### Crystals that contain tin compared by formation energy and mean nearest-neighbour distance

We calculated the formation energy and mean nearest-neighbour distance of 10 crystals that contain tin with LDA in SIESTA 5.4.2, and the table summarizes the results. The mean atomic mass in the table is not a result of the calculations. It follows directly from the formula.

| crystal | mean atomic mass (u) | formation energy (eV/atom) | mean nearest-neighbour distance (Å) |
|---|---|---|---|
| Sn4Te3Se (C2/m) | 117.08 | -0.35 | 3.0471 |
| Sn2SeS (R-3m) | 87.11 | -0.54 | 2.9013 |
| MgSnPb4Se4S2 (P2/m) | 112.65 | -0.71 | 2.8761 |
| NiAg10PdSn4 (Fmm2) | 107.42 | -0.04 | 2.7789 |
| GeSn (wurtzite) | 95.67 | 0.04 | 2.6349 |
| MoSnSe4 (P3m1) | 88.42 | -0.29 | 2.6268 |
| Ni3Sn (Pmmn) | 73.70 | -0.18 | 2.5009 |
| VGeSnC (P3m1) | 63.57 | 0.43 | 2.1710 |
| MgGe2SnO4 (I4mm) | 44.03 | -1.72 | 2.0383 |
| Si2GeSnO8 (P-4m2) | 31.29 | -2.12 | 1.6430 |

Looking at the mean nearest-neighbour distance column, the largest value is 3.0471 Å for Sn4Te3Se and the smallest is 1.6430 Å for Si2GeSnO8. Crystals with a higher mean atomic mass mostly have a larger mean nearest-neighbour distance as well, though this is a tendency and not a strict rule. Compare NiAg10PdSn4 with Sn2SeS. Although NiAg10PdSn4 has the higher mean atomic mass (107.42 u versus 87.11 u), its mean nearest-neighbour distance of 2.7789 Å is smaller than the 2.9013 Å of Sn2SeS.